Calculated mean nearest-neighbour distance, Young's modulus and bulk modulus of crystals that contain antimony

Calculated with PET-OMat-S in UPET 0.3.1, the mean nearest-neighbour distance, Young's modulus and bulk modulus of 16 crystals that contain antimony are collected in the table below. Mean atomic masses were derived from the formulas, not obtained from the calculations.

```
crystal      structure  mean nearest-neighbour distance (Å)  mean atomic mass (u)  Young's modulus (GPa)  bulk modulus (GPa)
ZrTi3Co4Sb4      P-43m                                2.564                  79.8                 188.20               132.8
LaFe2SbO6           R3                                2.060                  46.8                 119.71                99.5
Al2Ni4BiSb          Pm                                2.497                  77.4                 107.48               114.8
Ga3SbAsP            Pm                                2.461                  72.8                  90.88                56.4
InNi4Sb          P-6m2                                2.523                  78.6                  86.55               144.2
Ga2In2SbP3        Amm2                                2.498                  73.0                  76.39                55.7
AlGa3Sb4         P-43m                                2.693                  90.4                  74.45                47.2
Cu2Au2SnSb        I4mm                                2.720                 126.9                  70.77                88.7
Al2In3Sb3P2       Imm2                                2.633                  82.6                  64.22                49.1
La2BiSb           R-3m                                3.291                 152.1                  62.40                47.6
ZnGeSb2          I-42d                                2.672                  95.4                  53.89                43.0
GaIn3Bi2Sb2         Cm                                2.823                 134.5                  42.19                33.2
TiGa3In2Sb6       Pmm2                                2.733                 101.4                  40.63                40.7
Ca2Hg2SbAs        P4mm                                2.854                 113.0                  32.00                28.5
Mg3Cu3Sb4        P-43m                                2.692                  75.1                  21.56                50.8
BiSb3Te5Se          Cm                                2.995                 129.1                  17.41                10.1
```

Mean nearest-neighbour distance ranges from 2.060 Å for LaFe2SbO6 up to 3.291 Å for La2BiSb. Where mean nearest-neighbour distance is larger, mean atomic mass is usually higher too. One exception: Mg3Cu3Sb4 has the larger mean nearest-neighbour distance (2.692 Å against 2.564 Å for ZrTi3Co4Sb4), yet its mean atomic mass (75.1 u) is lower than that of ZrTi3Co4Sb4 (79.8 u). With a mean nearest-neighbour distance of 2.720 Å for Cu2Au2SnSb and 2.692 Å for Mg3Cu3Sb4, the two are close in mean nearest-neighbour distance. Their mean atomic masses, 126.9 u and 75.1 u, are not.